The table holds 9 crystals that contain magnesium with their maximum zone-centre phonon frequency without LO shift, elastic constant C11 and bulk modulus, all calculated with MACE-MPA-0 using MACE.

| crystal | structure | max. phonon at Γ, no LO shift (cm⁻¹) | C11 (GPa) | bulk modulus (GPa) |
|---|---|---|---|---|
| MgNi3C | Pm-3m | 503.34 | 305 | 167 |
| MgHfB2O6 | R-3 | 1188.97 | 308 | 133 |
| MgBe4Au3 | R3 | 442.68 | 172 | 130 |
| Li2Mg2Pb2O5 | P-3m1 | 537.97 | 148 | 101 |
| Mg2ScCuS4 | I-42m | 328.20 | 70 | 59 |
| MgAl2Ga | I-4m2 | 238.30 | 82 | 58 |
| Mg6ZnS7 | I-4m2 | 399.37 | 94 | 58 |
| Mg3Hg5SeS7 | P3m1 | 339.29 | 72 | 49 |
| LuMg2 | P6_3/mmc | 213.61 | 61 | 44 |

On the whole the elastic constant C11 goes up with the maximum zone-centre phonon frequency without LO shift, with some exceptions. Compare Li2Mg2Pb2O5 and MgNi3C. The maximum zone-centre phonon frequency without LO shift of Li2Mg2Pb2O5 is higher (537.97 cm⁻¹ against 503.34 cm⁻¹), and still its elastic constant C11 is lower (148 GPa against 305 GPa). Of all rows, MgHfB2O6 shows the highest elastic constant C11, at 308 GPa. The lowest elastic constant C11 belongs to LuMg2, at 61 GPa. Taking only the 3 crystals that contain sulfur, I get a mean elastic constant C11 of 79 GPa. The others give 179 GPa.